Results for crystals of three elements, minimum direct gaps

For 10 crystals of three elements I computed the minimum direct gaps with AM05 in VASP 6.6.1, and the results are collected in the table below. Before these calculations, all structures had been relaxed with PBE. The mean atomic mass is included for reference and follows from the formula, not from any calculation.

| crystal | mean atomic mass (u) | minimum direct gap (eV) |
|---|---|---|
| Hf4SeS7 (R3m) | 84.8 | 0.5 |
| Zn8SeS7 (P3m1) | 51.7 | 1.5 |
| Zn5CdO6 (P3m1) | 44.6 | 0.2 |
| MgSnO2 (Imma) | 43.8 | 2.0 |
| YSc3O6 (R3) | 32.0 | 4.3 |
| Si7PbC8 (P3m1) | 31.2 | 0.8 |
| Si7SnC8 (P3m1) | 25.7 | 2.4 |
| Si5GeN8 (Pm) | 23.2 | 4.1 |
| Si7GeC8 (P3m1) | 22.8 | 3.2 |
| LiScF4 (R-3m) | 21.3 | 5.9 |

There is a general tendency for the minimum direct gap to be smaller where the mean atomic mass is higher, with some exceptions. This does not hold for MgSnO2 and Si7PbC8: the mean atomic mass of MgSnO2 is higher (43.8 u compared with 31.2 u), but its minimum direct gap is larger, 2.0 eV against 0.8 eV. In the sequence Si7GeC8 3.2 eV, Si7SnC8 2.4 eV, Si7PbC8 0.8 eV, each step down the group gives a smaller value of the minimum direct gap.